Point defects in crystals that contain titanium, calculated distance to the site's neighbours, density of states near the Fermi level and change in volume per atom

Below are distance to the site's neighbours, density of states near the Fermi level and change in volume per atom of 15 point defects in crystals that contain titanium. All values were calculated with PBEsol in VASP 6.6.1.

| crystal | crystal structure | defect | mean distance to neighbours (Å) | DOS within 0.4 eV of the Fermi level (states/eV per atom) | change in volume (%) |
|---|---|---|---|---|---|
| ZrTi2 | P-6m2 | Ta-doped, cell of 36 atoms | 2.8912 | 1.20 | -0.6 |
| Ti3TaSi4 | Pmmm | 25% Sn | 2.8898 | 0.62 | 8.7 |
| Ti2Al9W | P4/mmm | Ta-doped, cell of 24 atoms | 2.8118 | 0.60 | 0.2 |
| ZrTiMoSi6 | P2 | Y-doped, cell of 36 atoms | 2.7675 | 0.32 | 1.2 |
| Ti2Ni | antifluorite | Ag-doped, cell of 24 atoms | 2.6764 | 1.62 | 2.6 |
| TiVSi4 | P2_1/m | Cr-doped, cell of 24 atoms | 2.5640 | 0.46 | -0.9 |
| HfTi3N2 | Amm2 | 8.33% Sn | 2.3558 | 0.52 | 2.3 |
| Ti4CN3 | Pm-3m | S-doped, cell of 32 atoms | 2.2943 | 0.41 | 3.3 |
| HfTiBN | R3m | 14.3% C | 2.2245 | 0.25 | 0.4 |
| HfTi2CN2 | P-3m1 | Mo-doped, cell of 24 atoms | 2.1982 | 0.31 | 0.2 |
| Hf2TiC3 | P-3m1 | Mo-doped, cell of 24 atoms | 2.1973 | 0.24 | -0.2 |
| TiN | rock salt | 12.5% Sc | 2.1537 | 0.40 | 2.1 |
| ZrTiInC | P-6m2 | 12.5% V | 2.0650 | 0.38 | -0.8 |
| TiNbO4 | Pmma | Ru-doped, cell of 24 atoms | 2.0270 | 0.25 | -3.2 |
| Sr2TiRuO6 | P4/mmm | 8.33% N | 1.7691 | 0.15 | 0.3 |

Distance to the site's neighbours spans from 1.7691 Å for Sr2TiRuO6 with 8.33% N to 2.8912 Å for Ta-doped ZrTi2. A higher density of states near the Fermi level generally goes with a larger distance to the site's neighbours here, though not in every case. One exception: the density of states near the Fermi level of ZrTiInC with 12.5% V is higher than that of HfTiBN with 14.3% C, 0.38 states/eV per atom against 0.25 states/eV per atom, yet its distance to the site's neighbours, 2.0650 Å, is smaller than 2.2245 Å. The same holds for HfTi3N2 with 8.33% Sn and Y-doped ZrTiMoSi6, with 0.52 states/eV per atom and 0.32 states/eV per atom for density of states near the Fermi level, and 2.3558 Å and 2.7675 Å for distance to the site's neighbours. So HfTi3N2 with 8.33% Sn combines the higher density of states near the Fermi level with the smaller distance to the site's neighbours. Crystals that contain silicon (3 of them) average 2.7404 Å in distance to the site's neighbours. The others average 2.3054 Å.